# Worked example on crystals that contain sodium: band gap, volume per atom, minimum optical phonon frequency and maximum zone-centre phonon frequency without LO shift

In the table, 8 crystals that contain sodium appear with their band gap, volume per atom, minimum optical phonon frequency and maximum zone-centre phonon frequency without LO shift. Each value was calculated with PBEsol in GPAW.

```
crystal   structure  band gap (eV)  volume per atom (Å³)  min. optical phonon at Γ (cm⁻¹)  max. phonon at Γ, no LO shift (cm⁻¹)
Na2InPb       F-43m          0.000                26.596                             71.5                                   158
Na2CuBr3      P-3m1          1.373                23.029                             34.7                                   212
KNa2P       Heusler          0.989                22.961                            126.0                                   168
NaBi         P4/mmm          0.000                27.799                            101.3                                   161
Na4H3F       P4/mmm          3.803                13.310                            100.7                                   895
NaSrHg2     Heusler          0.000                27.717                             45.0                                   147
Na3ClO        Pm-3m          2.082                18.052                             72.6                                   410
Na6BiP        P-6m2          0.000                26.842                             53.3                                   215
```

As a rule, though not without exceptions, the crystals with the larger band gap were those with the smaller volume per atom. One exception was Na2CuBr3. Its band gap of 1.373 eV was larger than the 0.989 eV of KNa2P, but its volume per atom of 23.029 Å³ was larger than the 22.961 Å³ of KNa2P.